Densities of states near the Fermi level of crystals that contain barium

Below are 10 crystals that contain barium. The densities of states near the Fermi level shown for them are PW91 results from FLEUR MaX-R8.1. All structures had already been relaxed with PBEsol. The values here were calculated on those structures. The mean atomic mass is not a calculated result. It follows directly from the formula.

```
crystal           structure  DOS within 0.2 eV of the Fermi level (states/eV per atom)  mean atomic mass (u)
BaFeO3     cubic perovskite                                                      0.230                    48
BaV2H2                P-3m1                                                      0.951                    48
BaNb2SnO6            P4/mmm                                                      0.309                    54
BaGa2H2               P-3m1                                                      0.050                    56
BaCuO2                 Cmcm                                                      0.172                    58
BaFe2P2              I4/mmm                                                      0.502                    62
BaCuP              P6_3/mmc                                                      0.184                    77
Ba2CdHgO4            P4/mmm                                                      0.150                    81
BaPd2P2              P4/mmm                                                      0.326                    82
BaGe                   Cmcm                                                      0.306                   105
```

In the table, BaV2H2 has the highest density of states near the Fermi level. That value is 0.951 states/eV per atom. At the other end sits BaGa2H2, with 0.050 states/eV per atom. The density of states near the Fermi level and the mean atomic mass do not track each other here. Knowing one tells you little about the other. BaNb2SnO6 and BaGe almost match in density of states near the Fermi level: 0.309 states/eV per atom against 0.306 states/eV per atom. In mean atomic mass they differ clearly: 54 u against 105 u.